Here we collect the change in volume per atom, maximum atomic spin moment, distance to the site's neighbours and density of states near the Fermi level of 9 point defects in crystals that contain molybdenum. The values come from calculations with PBEsol, run in VASP 6.6.1.

```
crystal    crystal structure                      defect  change in volume (%)  max. spin moment of an atom (μB)  mean distance to neighbours (Å)  DOS within 0.4 eV of the Fermi level (states/eV per atom)
VMoN2                   P3m1                    12.5% Fe                 0.020                             1.969                            2.103                                                       0.45
MoN                 P6_3/mmc                    6.25% Mn                -0.735                             2.728                            2.143                                                       0.43
TaMoN2                 P-3m1  Mn-doped, cell of 36 atoms                -0.257                             3.017                            2.176                                                       0.36
Co3Mo               P6_3/mmc  Mn-doped, cell of 24 atoms                -1.295                             1.850                            2.478                                                       1.08
W3MoSi8                 Cmmm  Fe-doped, cell of 36 atoms                -0.799                             1.373                            2.572                                                       0.15
NbCo6Mo                P-6m2  Au-doped, cell of 24 atoms                 3.010                             0.422                            2.598                                                       0.92
Mo                       bcc  Fe-doped, cell of 32 atoms                -0.717                             2.372                            2.701                                                       0.66
Mn3Pt2Mo3              P-6m2                      25% Ga                 0.215                             1.403                            2.705                                                       0.88
TaCo4Mo                F-43m   V-doped, cell of 24 atoms                -1.142                             0.231                            2.710                                                       1.60
```

The distance to the site's neighbours and the maximum atomic spin moment tend to move in opposite directions. A larger distance to the site's neighbours usually goes with a smaller maximum atomic spin moment. An exception is Mn-doped TaMoN2. Its distance to the site's neighbours of 2.176 Å is larger than the 2.103 Å of VMoN2 with 12.5% Fe. Its maximum atomic spin moment of 3.017 μB is larger than the 1.969 μB of VMoN2 with 12.5% Fe. In this table, the maximum atomic spin moment of Mn-doped TaMoN2 is the largest, at 3.017 μB. That of V-doped TaCo4Mo is the smallest, at 0.231 μB. With 2.705 Å and 2.710 Å, Mn3Pt2Mo3 with 25% Ga and V-doped TaCo4Mo hardly differ in distance to the site's neighbours. In maximum atomic spin moment they clearly do, with 1.403 μB and 0.231 μB. Among these crystals, 3 contain cobalt. Their mean maximum atomic spin moment is 0.834 μB. For the rest it is 2.144 μB.